### The band gap, density and volume per atom of crystals that contain selenium

For 9 crystals that contain selenium, the band gap, density and volume per atom given below were calculated with r2SCAN using VASP 6.6.1. The column for mean atomic mass reflects only the formula of each crystal, not any calculated property.

| crystal | mean atomic mass (u) | band gap (eV) | density (g/cm³) | volume per atom (Å³) |
|---|---|---|---|---|
| Cd2Pb3Te2Se3 (C2/m) | 134 | 0.479 | 7.665 | 28.996 |
| Ag2Se (P2_12_12_1) | 98 | 0.000 | 8.113 | 20.107 |
| LiTaSe3 (R-3c) | 85 | 0.000 | 6.281 | 22.462 |
| Ag3PSe4 (Pmn2_1) | 84 | 0.832 | 5.718 | 24.336 |
| MgZnCd2Se4 (Amm2) | 79 | 1.562 | 4.925 | 26.570 |
| Y2SeO2 (I4/mmm) | 58 | 2.620 | 5.440 | 17.629 |
| Mg5TeSe4 (I4/m) | 57 | 2.061 | 4.345 | 21.594 |
| MgCu7Se2S6 (P3m1) | 51 | 0.000 | 4.582 | 18.559 |
| Na4Mg2SeS3 (Amm2) | 32 | 3.028 | 2.065 | 25.390 |

- Crystals with a higher density generally have a higher mean atomic mass as well.
- Take Ag2Se and Cd2Pb3Te2Se3. The density of Ag2Se is higher, 8.113 g/cm³ against 7.665 g/cm³, but its mean atomic mass, 98 u, is lower than that of Cd2Pb3Te2Se3, 134 u.
- The volume per atom of Cd2Pb3Te2Se3 is 28.996 Å³, against 20.107 Å³ for Ag2Se. This larger volume explains why Cd2Pb3Te2Se3 is the less dense crystal even though its atoms are heavier on average.
- Among the crystals listed, Ag2Se has the highest density, at 8.113 g/cm³, and Na4Mg2SeS3 the lowest density, at 2.065 g/cm³.